# Computed electron affinity, surface energy, minimum direct gap and mean nearest-neighbour distance of films that contain nitrogen

The table lists 12 films that contain nitrogen with their electron affinity, surface energy, minimum direct gap and mean nearest-neighbour distance, calculated with r2SCAN in VASP.

```
crystal         crystal structure    film  electron affinity (eV)  surface energy (J/m²)  minimum direct gap (eV)  mean nearest-neighbour distance (Å)
Ga2AsN(11-20)                 R3m   5.4 Å                    4.52                    0.5                      0.9                                2.040
Sc3AlInN5(010)               Imm2   4.5 Å                    2.47                    1.1                      1.6                                2.137
ScGaN2(11-20)                P3m1   5.0 Å                    2.70                    1.6                      1.9                                1.935
B2PN(11-20)                   R3m   7.2 Å                    4.67                    0.6                      1.2                                1.632
CdSiSbN(11-20)               P3m1   9.8 Å                    3.92                    0.4                      1.0                                2.030
Sc4AlN5(010)                 Immm   4.4 Å                    2.43                    1.2                      1.2                                2.106
GaBN2(11-20)                 P3m1   5.7 Å                    3.10                    0.2                      2.2                                1.555
CsCSN(100)                   Pnma  15.9 Å                    0.91                    0.1                      4.8                                1.791
Si3N4(0001)                P6_3/m   4.4 Å                    4.34                    3.2                      1.8                                1.661
YSc2In3N6(100)               C2/m   7.0 Å                    2.79                    1.2                      2.1                                2.267
AlGaAsN(11-20)                R3m   7.1 Å                    4.46                    0.3                      0.8                                2.001
SiN2(001)                    Pa-3   4.4 Å                    2.43                    2.4                      3.6                                1.592
```

The electron affinity ranges from 0.91 eV for CsCSN(100) to 4.67 eV for B2PN(11-20). A larger electron affinity tends to go with a smaller minimum direct gap in this table. The tendency does not hold for GaBN2(11-20) and Sc4AlN5(010). Although GaBN2(11-20) has the larger electron affinity, 3.10 eV compared with 2.43 eV, its minimum direct gap of 2.2 eV is larger than the 1.2 eV of Sc4AlN5(010). With electron affinities of 2.47 eV and 2.43 eV, Sc3AlInN5(010) and SiN2(001) are almost equal in this respect. Their minimum direct gaps, 1.6 eV and 3.6 eV, are not.